### Exercise: electron affinity and band gap across films with (110) faces

The table below lists the calculated electron affinity and band gap of 7 films with (110) faces, obtained with HSE06@PBE in GPAW 26.7.0. Before these calculations, all structures were relaxed with a different method, PBEsol.

| crystal | crystal structure | film | electron affinity (eV) | band gap (eV) |
|---|---|---|---|---|
| SiC(110) | zinc blende | 10.8 Å, H-capped | 2.94 | 2.751 |
| LiInSe2(110) | I-42d | 6.3 Å | 3.63 | 2.741 |
| LaSO(110) | Cmce | 5.4 Å | 1.38 | 3.222 |
| CsRbCl2(110) | P4/mmm | 10.1 Å | 0.95 | 5.817 |
| GaAlAs2(110) | Pmn2_1 | 3.6 Å | 4.65 | 0.697 |
| GaP(110) | zinc blende | 9.6 Å | 4.17 | 1.582 |
| Ba2LiReO6(110) | Fm-3m | 11.4 Å | 3.37 | 3.339 |

Next, set band gap against electron affinity. On the whole, the crystals with a larger band gap are those with a smaller electron affinity. Compare Ba2LiReO6(110) with SiC(110). With 3.339 eV against 2.751 eV, Ba2LiReO6(110) has the larger band gap, and still its electron affinity is larger: 3.37 eV against 2.94 eV. The band gap ranges from 0.697 eV for GaAlAs2(110) up to 5.817 eV for CsRbCl2(110).